**Computed change in volume per atom and distance to the site's neighbours for a set of point defects in crystals that contain oxygen**

For 13 point defects in crystals that contain oxygen, the change in volume per atom and distance to the site's neighbours were calculated with PET-OMat-S using UPET, and the results are gathered in the following table.

\begin{tabular}{lrrrr}
\hline
crystal & crystal structure & defect & change in volume (\%) & mean distance to neighbours (Å) \\
\hline
AlGaO3 & C2/m & 25\% Mg & 1.592 & 1.94 \\
NaLiTa2O6 & R3 & Mo-doped, cell of 40 atoms & -0.431 & 1.99 \\
ZnSnO3 & C2/m & Al-doped, cell of 30 atoms & -2.774 & 1.99 \\
SrTiO3 & I4/mcm & Ta-doped, cell of 40 atoms & 1.242 & 1.99 \\
MgO & wurtzite & 2.78\% N & 0.277 & 2.03 \\
BiFeO3 & R3c & Pt-doped, cell of 40 atoms & 0.399 & 2.06 \\
LaAlO3 & R-3c & As-doped, cell of 40 atoms & 3.354 & 2.08 \\
MgZnO2 & P3m1 & In-doped, −1\% biaxial strain in the (0001) plane, cell of 36 atoms & 2.120 & 2.11 \\
ZrO2 & Pca2\_1 & N-doped, cell of 24 atoms & 0.715 & 2.18 \\
Si2N2O & Cmc2\_1 & 25\% P & 2.725 & 2.20 \\
ZnGa2O4 & spinel & F-doped, cell of 28 atoms & 2.656 & 2.21 \\
SnPb2O4 & P4\_2/mbc & Bi-doped, cell of 28 atoms & 3.187 & 2.28 \\
Al4SnO8 & C2/m & 12.5\% Pb & 8.105 & 2.30 \\
\hline
\end{tabular}

- Looking across the table, the distance to the site's neighbours is mostly larger where the change in volume per atom is larger, even if this does not hold for every pair of crystals.
- An exception can be seen in AlGaO3 with 25% Mg compared with MgO with 2.78% N, since AlGaO3 with 25% Mg has a larger change in volume per atom (1.592 % as opposed to 0.277 %) but a smaller distance to the site's neighbours (1.94 Å as opposed to 2.03 Å).
- A further exception is found for As-doped LaAlO3 and F-doped ZnGa2O4. Of the two, As-doped LaAlO3 has the larger change in volume per atom (3.354 % against 2.656 %), yet its distance to the site's neighbours of 2.08 Å is smaller than the 2.21 Å of F-doped ZnGa2O4.
- For the 3 crystals that contain aluminium, the change in volume per atom averages 4.350 %, whereas for the remaining crystals it averages 1.012 %.